Crystals of space group Pmm2 compared by minimum direct gaps

Values for minimum direct gaps of 10 crystals of space group Pmm2 come from PBEsol calculations run in SIESTA 5.4.2. The mean atomic mass is not a computed result, it follows from the formula.

```
crystal     mean atomic mass (u)  minimum direct gap (eV)
Zr2GaAuO6                     55                     0.64
Zr2AlAuO6                     50                     1.46
Zr4SeO7                       46                     1.15
CaZr2PbS6                     62                     0.68
W3MoO12                       52                     0.20
LaTaPb2O6                     83                     1.96
ScTaPb2O6                     74                     2.52
Ba3ZrTi2O9                    50                     2.50
Sr2LaTaO6                     59                     2.67
Zr2InAuO6                     59                     1.07
```

The minimum direct gap ranges from 0.20 eV for W3MoO12 to 2.67 eV for Sr2LaTaO6. There is no clear relation between the minimum direct gap and the mean atomic mass in this table. Split the table: the 3 crystals that contain tantalum average 2.38 eV in minimum direct gap, the others 1.10 eV.

Some of these crystals exist only on paper, and calculations of this kind can't show which of them can be made.